Crystals of three elements: calculated volume per atom, effective electron mass and effective hole mass

We calculated the volume per atom, effective electron mass and effective hole mass of 8 crystals of three elements with PBE as implemented in VASP 6.6.1, and the table that follows reports the values obtained. The mean atomic mass is included for comparison. It follows from the formula and is not an outcome of the calculations. The volumes from PBE are usually slightly larger than measured, and the densities are correspondingly a little too low.

```
crystal   structure  volume per atom (Å³)  mean atomic mass (u)  electron mass (mₑ)  hole mass (mₑ)
FeSbO3          R3m                13.476                    45                 3.2            1.63
Yb2SO        P4/mmm                18.455                    99                 0.3            0.58
GeC2O6           C2                 9.290                    21                 0.8            2.06
Al6BiSb5      P-4m2                30.723                    82                 0.1            0.13
ZrMo2O8        C2/c                13.509                    37                 1.6            1.97
HfSn3O8        Immm                12.659                    55                 0.3            1.62
CsAu2Br3       Cmcm                36.426                   128                 0.4            1.10
GaAlAs2      Pmn2_1                23.660                    62                 0.1            0.14
```

Within the table, GeC2O6 has the largest effective hole mass, at 2.06 mₑ, while Al6BiSb5 has the smallest, at 0.13 mₑ. As a rule, though not without exceptions, the crystals with a larger effective hole mass are also those with a larger effective electron mass. Not all crystals follow the trend, as GeC2O6 and FeSbO3 show. The effective hole mass is larger for GeC2O6 (2.06 mₑ versus 1.63 mₑ), but the effective electron mass of GeC2O6, 0.8 mₑ, is smaller than that of FeSbO3, 3.2 mₑ.